**Calculated distance to the site's neighbours, change in volume per atom and density of states near the Fermi level for fluorine-doped crystals**

The 8 fluorine-doped crystals in the table come with their distance to the site's neighbours, change in volume per atom and density of states near the Fermi level. These are HSE06 results from the unnamed code.

```
crystal  crystal structure                     defect  mean distance to neighbours (Å)  change in volume (%)  DOS within 0.4 eV of the Fermi level (states/eV per atom)
Ti2N              I4_1/amd  F-doped, cell of 30 atoms                           2.1445                  0.46                                                      0.357
NbO                  Pm-3m  F-doped, cell of 24 atoms                           2.2134                  1.10                                                      0.336
Ti2O             CdI2 type  F-doped, cell of 27 atoms                           2.2188                  0.94                                                      0.289
Ti2AlN            P6_3/mmc  F-doped, cell of 32 atoms                           2.2192                  0.66                                                      0.340
Ba2IrO4             I4/mmm  F-doped, cell of 35 atoms                           2.2243                  0.97                                                      0.322
Nb4O5             P4_2/nmc  F-doped, cell of 36 atoms                           2.2945                  0.76                                                      0.140
HfC              rock salt  F-doped, cell of 32 atoms                           2.4535                  0.51                                                      0.152
La2BiO2             I4/mmm  F-doped, cell of 25 atoms                           2.5007                 −1.00                                                      0.112
```

The highest density of states near the Fermi level in the table belongs to F-doped Ti2N, at 0.357 states/eV per atom. The lowest belongs to F-doped La2BiO2, at 0.112 states/eV per atom. Crystals with a higher density of states near the Fermi level mostly have a smaller distance to the site's neighbours. Compare F-doped Ti2AlN (density of states near the Fermi level 0.340 states/eV per atom, distance to the site's neighbours 2.2192 Å) with F-doped NbO (density of states near the Fermi level 0.336 states/eV per atom, distance to the site's neighbours 2.2134 Å). Here the crystal with the higher density of states near the Fermi level has the larger distance to the site's neighbours. Among the entries, 3 contain titanium. Their density of states near the Fermi level averages 0.329 states/eV per atom, while the other crystals average 0.212 states/eV per atom.